The table below lists 11 crystals that contain potassium together with their mean nearest-neighbour distance and band gap, all of which were calculated with PBEsol in VASP. Band gaps calculated with PBEsol are usually smaller than the measured ones.

```
crystal     structure  mean nearest-neighbour distance (Å)  band gap (eV)
KAuH2O2            Pm                                 1.44            0.0
KO2            I4/mmm                                 1.76            0.0
K2CO3        P6_3/mmc                                 1.79            3.4
KRuF6            R-3m                                 1.99            1.1
K2Ni3SbO8        R-3m                                 2.05            0.0
KTe2O6          Fd-3m                                 2.11            0.0
K2PbF4         I4/mmm                                 2.40            3.3
KCd13           Fm-3c                                 2.94            0.0
RbK5Cl6          C2/m                                 3.11            5.0
K2HI           P4/mmm                                 3.33            2.9
KPb3       Cu3Au type                                 3.51            0.0
```

For this set of crystals, the band gap and the mean nearest-neighbour distance vary largely independently of one another. KPb3 stands out with a mean nearest-neighbour distance of 3.51 Å, the largest in the table, while the mean nearest-neighbour distance of KAuH2O2, at 1.44 Å, is the smallest.